### Crystals of space group P6_3/mmc: density and volume per atom

PET-MAD-S 1.6 calculations in UPET supply the density and volume per atom for the 15 crystals of space group P6_3/mmc of this table. Unlike the other columns, the mean atomic mass follows directly from the formula.

\begin{tabular}{lrrr}
\hline
crystal & density (g/cm³) & volume per atom (Å³) & mean atomic mass (u) \\
\hline
TiOs2 & 15.16 & 15.638 & 142.8 \\
SrAgBi & 7.42 & 30.172 & 134.8 \\
HfCd2 & 10.81 & 20.644 & 134.4 \\
AuPbO2 & 10.02 & 18.073 & 109.0 \\
HfSi & 7.15 & 23.985 & 103.3 \\
HfMn2 & 11.60 & 13.755 & 96.1 \\
Nb2InC & 8.17 & 15.895 & 78.2 \\
Cu3Sn & 9.13 & 14.068 & 77.3 \\
Nb4SiC3 & 7.17 & 12.620 & 54.5 \\
Ti3Ga & 5.45 & 16.247 & 53.3 \\
CuO & 5.37 & 12.289 & 39.8 \\
TiP & 4.22 & 15.526 & 39.4 \\
K3P & 1.75 & 35.215 & 37.1 \\
Na3P & 1.80 & 23.071 & 25.0 \\
Li3P & 1.46 & 14.709 & 12.9 \\
\hline
\end{tabular}

In most cases, a crystal with a higher mean atomic mass also has a higher density. SrAgBi runs against this: its mean atomic mass is higher than that of HfMn2 (134.8 u against 96.1 u), yet its density is lower (7.42 g/cm³ against 11.60 g/cm³). SrAgBi has heavier atoms than HfMn2 and is still less dense. This follows from its larger volume per atom, 30.172 Å³ against 13.755 Å³, with density being mean atomic mass over volume per atom.